## Results for crystals of space group C222: static permittivity and effective electron mass

This table holds calculated static permittivity and effective electron mass for 9 crystals of space group C222. The calculations used PBEsol and were run in VASP.

| crystal | static relative permittivity | electron mass (mₑ) |
|---|---|---|
| HfTi3O8 | 70 | 0.655 |
| Zr2HfTiO8 | 22 | 0.829 |
| ZrHf2TiO8 | 21 | 0.859 |
| Hf3TiO8 | 19 | 0.900 |
| Zr3HfO8 | 15 | 0.613 |
| HfSi2GeO8 | 14 | 0.543 |
| ZrGe2SnO8 | 14 | 0.378 |
| HfSn3O8 | 10 | 0.318 |
| ZrHf2O6 | 5 | 0.627 |

In this set, Hf3TiO8 has the largest effective electron mass and HfSn3O8 the smallest effective electron mass, with values of 0.900 mₑ and 0.318 mₑ. Where the effective electron mass is larger, the static permittivity is mostly higher too. An exception to this is Hf3TiO8. Its effective electron mass (0.900 mₑ) is larger than that of HfTi3O8 (0.655 mₑ), yet its static permittivity (19) is lower than the 70 of HfTi3O8. Crystals that contain titanium (4 of them) average 0.811 mₑ in effective electron mass, while the others average 0.496 mₑ.